We calculate the minimum direct gaps of 12 crystals that contain zirconium with HSEsol, using VASP 6.6.1, and collect the values in the table below. The crystal structures come from a prior relaxation with PBEsol. The mean atomic mass column derives from the formula of each crystal, not from the calculations.

| crystal | structure | minimum direct gap (eV) | mean atomic mass (u) |
|---|---|---|---|
| ZrCu2PbTe4 | Pm | 0.406 | 117.0 |
| ZrCu2PbSe4 | Pm | 0.705 | 92.7 |
| ZrCu2PbS4 | Pm | 0.908 | 69.2 |
| ZrCoBi | half-Heusler | 2.430 | 119.7 |
| ZrTi2Pb3O9 | P4mm | 3.301 | 63.5 |
| Ca2ZrTiO6 | P4/mmm | 3.461 | 31.5 |
| ZrHfPb2O6 | P4mm | 3.622 | 78.0 |
| Ba2ZrTiO6 | Fm-3m | 3.793 | 51.0 |
| ZrHfTi2O8 | P-4m2 | 3.868 | 41.1 |
| KLaZr2O6 | Fm-3m | 4.286 | 45.6 |
| ZrHfSn2O8 | Pm | 4.358 | 52.9 |
| Sr2ZrHfO6 | Amm2 | 5.448 | 54.1 |

Where the mean atomic mass is higher, the minimum direct gap is mostly smaller. Sr2ZrHfO6 departs from this tendency: its mean atomic mass is higher than that of Ca2ZrTiO6 (54.1 u against 31.5 u), yet its minimum direct gap is larger (5.448 eV against 3.461 eV).

The 3 crystals that contain copper have a mean minimum direct gap of 0.673 eV, the others a mean of 3.841 eV. In the series ZrCu2PbS4 0.908 eV, ZrCu2PbSe4 0.705 eV, ZrCu2PbTe4 0.406 eV, one element moves down its group from entry to entry, and the minimum direct gap decreases every time. The largest minimum direct gap belongs to Sr2ZrHfO6 (5.448 eV), the smallest to ZrCu2PbTe4 (0.406 eV).